Films that contain silver compared by surface energy and mean nearest-neighbour distance

The table lists surface energy and mean nearest-neighbour distance for 10 films that contain silver. All values were calculated with MACE-MPA-0 in MACE.

| crystal | crystal structure | film | surface energy (J/m²) | mean nearest-neighbour distance (Å) |
|---|---|---|---|---|
| LaAgSb2(100) | P4/nmm | 8.8 Å | 0.77 | 2.96 |
| Ti2ZnAg(110) | P4/mmm | 6.0 Å | 1.46 | 2.76 |
| Li2AlAg(110) | F-43m | 4.4 Å | 0.75 | 2.67 |
| NiCuAgSn(100) | Pmn2_1 | 8.9 Å | 0.81 | 2.66 |
| CuAg(001) | C2/m | 17.2 Å | 0.89 | 2.62 |
| Al2CoAg(110) | P4/mmm | 8.2 Å | 1.30 | 2.51 |
| NiCu2Ag(100) | I-4m2 | 3.7 Å | 1.15 | 2.49 |
| AgSi4(100) | Fmmm | 4.9 Å | 0.32 | 2.43 |
| ThAgPO(100) | P4/nmm | 5.9 Å | 1.34 | 2.38 |
| Ag2O(11-20) | CdI2 type | 12.8 Å | 0.80 | 2.30 |

LaAgSb2(100) has the largest mean nearest-neighbour distance in the table, at 2.96 Å. Ag2O(11-20) has the smallest mean nearest-neighbour distance, at 2.30 Å. In this table, surface energy and mean nearest-neighbour distance show no clear relation.